### Computed band gaps of crystals that contain gallium

For 8 crystals that contain gallium I ran PBE+D3(BJ) calculations in CP2K. The table gives the resulting band gaps. The geometries come from an earlier PBEsol relaxation. The mean atomic mass is not a calculated result. It follows from the formula.

| crystal | structure | band gap (eV) | mean atomic mass (u) |
|---|---|---|---|
| Zn2Al2GaInO8 | C2/m | 2.5 | 35.52 |
| AlGaS3 | R-3c | 1.3 | 38.58 |
| AlGa5P6 | Pm | 1.6 | 46.79 |
| Ga2InN3 | Cm | 0.8 | 49.38 |
| GaSbPN | Pm | 0.0 | 59.12 |
| AlGaInAs3 | P3m1 | 0.2 | 72.72 |
| GaIn3AsP3 | Pmm2 | 0.4 | 72.75 |
| LaGaIn | P-6m2 | 0.0 | 107.82 |

Crystals with a higher mean atomic mass mostly have a smaller band gap. Compare GaIn3AsP3 and GaSbPN. The mean atomic mass of GaIn3AsP3 is higher (72.75 u against 59.12 u), but its band gap, 0.4 eV, is larger than that of GaSbPN, 0.0 eV. 4 crystals contain aluminium. Their band gap averages 1.4 eV, against 0.3 eV for the remaining ones. Band gaps calculated with PBE+D3(BJ) are usually smaller than measured ones. Whether each of these crystals can be made is open. Calculations of this kind do not answer it, and some crystals are purely theoretical.